The table lists volume per atom, lattice parameter b and density for 12 crystals of space group P2_1/m that contain silicon. All values were calculated with PET-OMAD-S in UPET.

\begin{tabular}{lrrr}
\hline
crystal & volume per atom (Å³) & b (Å) & density (g/cm³) \\
\hline
ZrSi2N4 & 12.388 & 3.0547 & 3.90 \\
Ti2SiC & 12.611 & 3.0301 & 4.47 \\
ZrTiSi2 & 15.977 & 3.6858 & 5.07 \\
Zr2SiGe & 17.795 & 3.8141 & 6.61 \\
TiTaSi4 & 14.238 & 3.5934 & 6.63 \\
NiPdSi2 & 13.240 & 3.4332 & 6.94 \\
Ni2SiGe & 12.472 & 3.3862 & 7.26 \\
MoSiGe & 14.684 & 3.3754 & 7.41 \\
TiPtSi2 & 15.271 & 3.7230 & 8.13 \\
ZrTaSi2 & 16.039 & 3.7803 & 8.50 \\
Pd2SiGe & 15.183 & 3.4726 & 8.57 \\
Pt2SiGe & 15.520 & 3.6401 & 13.13 \\
\hline
\end{tabular}

Lattice parameter b and volume per atom go together, as a rule. A larger lattice parameter b mostly comes with a larger volume per atom. Compare NiPdSi2 with MoSiGe. The lattice parameter b is 3.4332 Å for NiPdSi2 and 3.3754 Å for MoSiGe. The volume per atom is 13.240 Å³ and 14.684 Å³. So NiPdSi2 has the larger lattice parameter b and yet the smaller volume per atom.

No crystal in the table exceeds Zr2SiGe in lattice parameter b, at 3.8141 Å. None falls below Ti2SiC, at 3.0301 Å. Replacing one element by the next in its group gives Ni2SiGe 3.3862 Å, Pd2SiGe 3.4726 Å, Pt2SiGe 3.6401 Å. The lattice parameter b increases each time.